Calculated mean nearest-neighbour distance and density of states near the Fermi level of films with (111) faces

This table gives calculated values, not measured ones: the mean nearest-neighbour distance and density of states near the Fermi level of 7 films with (111) faces, obtained with revPBE in SIESTA.

| crystal | film | mean nearest-neighbour distance (Å) | DOS within 0.2 eV of the Fermi level (states/eV per atom) |
|---|---|---|---|
| HfIr3(111) | 9 Å, Hf at the surface | 2.744 | 1.06 |
| HfVIr6(111) | 9 Å, V at the surface | 2.634 | 1.13 |
| Au(111) | 7 Å, Au at the surface | 2.902 | 0.31 |
| AuPt2(111) | 7 Å, Pt at the surface | 2.899 | 1.31 |
| Fe2Au(111) | 7 Å, Fe at the surface | 2.785 | 1.37 |
| HfTaIr6(111) | 9 Å, Ta at the surface | 2.690 | 1.02 |
| ZrHfIr6(111) | 9 Å, Zr at the surface | 2.741 | 1.10 |

The highest density of states near the Fermi level belongs to Fe2Au(111) (1.37 states/eV per atom), the lowest to Au(111) (0.31 states/eV per atom). Sorting by mean nearest-neighbour distance leaves the density of states near the Fermi level without a recognizable pattern. Au(111) and AuPt2(111) have nearly the same mean nearest-neighbour distance (2.902 Å and 2.899 Å) but clearly different values of the density of states near the Fermi level (0.31 states/eV per atom and 1.31 states/eV per atom).